Table of density, volume per atom and lattice parameter b for crystals of space group F222 that contain germanium

For 11 crystals of space group F222 that contain germanium, the table gives the density, volume per atom and lattice parameter b as we calculate them with MACE-MPA-0, using MACE 0.3.16. Calculations of this kind do not show whether all of these crystals can be made, and some exist only on paper.

| crystal | density (g/cm³) | volume per atom (Å³) | b (Å) |
|---|---|---|---|
| TiTaGe4 | 8.905 | 16.14 | 8.61 |
| HfNiSi2Ge2 | 7.844 | 15.48 | 8.37 |
| TiTaSi2Ge2 | 7.821 | 15.23 | 8.44 |
| HfTiSi2Ge2 | 7.378 | 16.05 | 8.59 |
| TiVGe4 | 6.975 | 15.45 | 8.49 |
| ScVGe4 | 6.588 | 16.23 | 8.57 |
| ZrNiSi2Ge2 | 6.215 | 15.65 | 8.37 |
| ZrSiGe | 6.206 | 17.12 | 8.70 |
| TiNbSi2Ge2 | 6.189 | 15.30 | 8.46 |
| VSiGe | 6.185 | 13.57 | 8.13 |
| ZrTiSi2Ge2 | 5.847 | 16.12 | 8.58 |

ZrSiGe has the largest lattice parameter b in the table, 8.70 Å, and VSiGe has the smallest lattice parameter b, 8.13 Å. Sorting the rows by lattice parameter b shows that the volume per atom mostly grows along with it, so a larger lattice parameter b tends to mean a larger volume per atom. TiNbSi2Ge2 and ZrNiSi2Ge2 go against this tendency: TiNbSi2Ge2 has the larger lattice parameter b (8.46 Å against 8.37 Å), yet its volume per atom is smaller, 15.30 Å³ against 15.65 Å³.